Here are 11 films with (001) faces, each with its work function, mean nearest-neighbour distance and density of states near the Fermi level as calculated using r2SCAN in VASP.

| crystal | crystal structure | film | work function (eV) | mean nearest-neighbour distance (Å) | DOS within 0.2 eV of the Fermi level (states/eV per atom) |
|---|---|---|---|---|---|
| PdAs2(001) | Pa-3 | 12.0 Å | 5.1 | 2.438 | 0.257 |
| Co2MoB4(001) | Immm | 6.2 Å | 5.1 | 1.928 | 0.580 |
| PdSe2(001) | Pa-3 | 12.5 Å | 5.0 | 2.452 | 0.394 |
| In(001) | I-43d | 3.9 Å | 4.4 | 3.001 | 0.934 |
| Cu6Ag(001) | C2/m | 5.7 Å | 4.4 | 2.488 | 0.305 |
| YAs(001) | rock salt | 17.2 Å | 4.0 | 2.882 | 0.048 |
| MgZn2(001) | C2/c | 12.1 Å | 3.8 | 2.725 | 0.253 |
| Ti2NbN3(001) | I4/mmm | 12.8 Å | 3.1 | 2.087 | 0.457 |
| CaAg(001) | Cmcm | 13.7 Å | 3.0 | 2.977 | 0.616 |
| Nb2VCN2(001) | I4/mmm | 13.4 Å | 3.0 | 2.087 | 0.539 |
| Ba2IrO4(001) | I4/mmm | 19.8 Å | 2.2 | 2.226 | 0.521 |

The mean nearest-neighbour distance and the density of states near the Fermi level show no clear relation to each other here. The mean nearest-neighbour distance spans the range from 1.928 Å for Co2MoB4(001) to 3.001 Å for In(001).